The table below lists the mean nearest-neighbour distance, entropy at 298 K, elastic constant C44 and linear thermal expansion coefficient at 300 K of 19 crystals of space group I-42d, calculated with PET-OMAD-S in UPET.

```
crystal  mean nearest-neighbour distance (Å)  entropy at 298 K (J/(K·mol of atoms))  C44 (GPa)  linear thermal expansion at 300 K (×10⁻⁶/K)
Cd2TeSe                                2.685                                   46.0       20.0                                          4.4
GaCuTe2                                2.573                                   41.0       30.9                                          8.5
InCuSe2                                2.449                                   40.6       29.9                                          6.8
LiGaTe2                                2.649                                   38.5       16.7                                         16.7
ZnSnAs2                                2.494                                   37.2       38.9                                          6.2
LiAlTe2                                2.651                                   35.7       16.8                                         12.7
ZnGeAs2                                2.441                                   34.0       47.3                                          7.4
CuBTe2                                 2.349                                   31.0       53.5                                          7.3
Ga2AsP                                 2.381                                   30.5       54.4                                          3.9
ZnGeP2                                 2.336                                   27.0       60.2                                          4.7
Al2AsP                                 2.394                                   25.1       51.3                                          3.1
Be2TeSe                                2.285                                   24.6       54.9                                          7.5
GaInN2                                 2.007                                   20.2      102.7                                          4.2
GeO2                                   1.754                                   19.6       26.0                                          1.0
CuPN2                                  1.759                                   16.3      113.3                                          7.1
MgGeN2                                 1.925                                   15.0      130.1                                          4.2
SiO2                                   1.621                                   14.5       23.6                                         13.3
NaPN2                                  1.836                                   14.4      116.4                                          5.4
InBN2                                  1.748                                   13.3      168.3                                          3.7
```

- Where the entropy at 298 K is higher, the elastic constant C44 is usually lower.
- Ga2AsP goes against the trend when set beside SiO2. Its entropy at 298 K is higher, 30.5 J/(K·mol of atoms) against 14.5 J/(K·mol of atoms), while its elastic constant C44 is higher, 54.4 GPa against 23.6 GPa.
- Although the entropy at 298 K of SiO2 (14.5 J/(K·mol of atoms)) is close to that of NaPN2 (14.4 J/(K·mol of atoms)), their elastic constant C44 differs clearly, at 23.6 GPa and 116.4 GPa.
- If we split the table into crystals that contain nitrogen and those that do not, the 5 in the first group have a mean elastic constant C44 of 126.2 GPa and the rest a mean of 37.5 GPa.